# Table of maximum zone-centre phonon frequency without LO shift, shear modulus and volume per atom for crystals that contain phosphorus

The maximum zone-centre phonon frequency without LO shift, shear modulus and volume per atom of 7 crystals that contain phosphorus were calculated with PET-MAD-S 1.6. The program was UPET. The results are in the table.

| crystal | structure | max. phonon at Γ, no LO shift (cm⁻¹) | shear modulus (GPa) | volume per atom (Å³) |
|---|---|---|---|---|
| Sc5PN4 | I4/m | 562 | 132 | 12.75 |
| Nb3AsP2 | Cm | 376 | 97 | 16.50 |
| W3Mo3B2P2 | Amm2 | 641 | 87 | 12.75 |
| MgCuP | P4/nmm | 347 | 48 | 14.88 |
| Al4AsP3 | Cm | 430 | 46 | 21.09 |
| Al4As3P | R3m | 440 | 41 | 22.30 |
| Al4Ga3As6P | Cm | 406 | 41 | 22.50 |

On average, the shear modulus is 43 GPa for the crystals that contain aluminium, of which there are 3. It is 91 GPa for the rest. As a rule, the volume per atom is smaller in the crystals whose shear modulus is higher. The rule is not strict. Compare Nb3AsP2 and W3Mo3B2P2. The shear modulus is higher for Nb3AsP2, 97 GPa against 87 GPa. Still, the volume per atom of Nb3AsP2 is larger, 16.50 Å³ against 12.75 Å³.